The table lists the maximum shift of a host atom and maximum gap near the Fermi level of 7 zirconium interstitials, which I calculated with PBEsol in VASP 6.6.1.

```
crystal    crystal structure                                                                      defect  max. shift of a host atom (Å)  max. gap near the Fermi level (eV)
ZrHf3O8                I-42m                                           Zr interstitial, cell of 25 atoms                           0.22                               1.968
ZrO2                P4_2/nmc  Zr interstitial, −1.2% biaxial strain in the (001) plane, cell of 25 atoms                           0.21                               1.750
Zr3TiO8                I-42m                                           Zr interstitial, cell of 25 atoms                           0.25                               2.104
ZrHfN2F2               P-4m2                                           Zr interstitial, cell of 25 atoms                           0.14                               1.717
ZrHf2TiO8                 Pm                                           Zr interstitial, cell of 25 atoms                           0.67                               2.309
ZrHfO4                 P-4m2                                           Zr interstitial, cell of 25 atoms                           0.19                               1.922
Zr3HfO8                P-42m                                           Zr interstitial, cell of 25 atoms                           0.19                               1.906
```

The maximum gap near the Fermi level and the maximum shift of a host atom tend to go together: a larger maximum gap near the Fermi level mostly comes with a larger maximum shift of a host atom. One exception is the Zr interstitial in ZrHfO4: its maximum gap near the Fermi level is larger than that of the Zr interstitial in ZrO2 (1.922 eV against 1.750 eV), yet its maximum shift of a host atom is smaller (0.19 Å against 0.21 Å).